This entry gives the calculated density and volume per atom for 10 crystals of the ReO3 type, obtained with PET-MAD-S 1.6 in UPET. The formula of each crystal fixes its mean atomic mass, so this column is not a calculated result.

| crystal | density (g/cm³) | mean atomic mass (u) | volume per atom (Å³) |
|---|---|---|---|
| AlF3 | 3.0 | 21.0 | 11.655 |
| ReO3 | 7.4 | 58.6 | 13.143 |
| Cu3N | 6.3 | 51.2 | 13.434 |
| WO3 | 7.0 | 58.0 | 13.670 |
| LuF3 | 5.0 | 58.0 | 19.176 |
| YF3 | 2.9 | 36.5 | 20.538 |
| BiF3 | 4.7 | 66.5 | 23.320 |
| WS3 | 4.6 | 70.0 | 25.329 |
| WSe3 | 6.0 | 105.2 | 29.224 |
| BiCl3 | 3.3 | 78.8 | 39.376 |

As a rule, the mean atomic mass is higher where the volume per atom is larger, with some exceptions. One exception involves YF3 and ReO3. The volume per atom of YF3 (20.538 Å³) exceeds that of ReO3 (13.143 Å³), while its mean atomic mass (36.5 u) is lower than that of ReO3 (58.6 u). Of all entries, BiCl3 has the largest volume per atom (39.376 Å³) and AlF3 the smallest volume per atom (11.655 Å³). In the series WO3 13.670 Å³, WS3 25.329 Å³, WSe3 29.224 Å³, one element moves down its group of the periodic table, and the volume per atom rises at each step.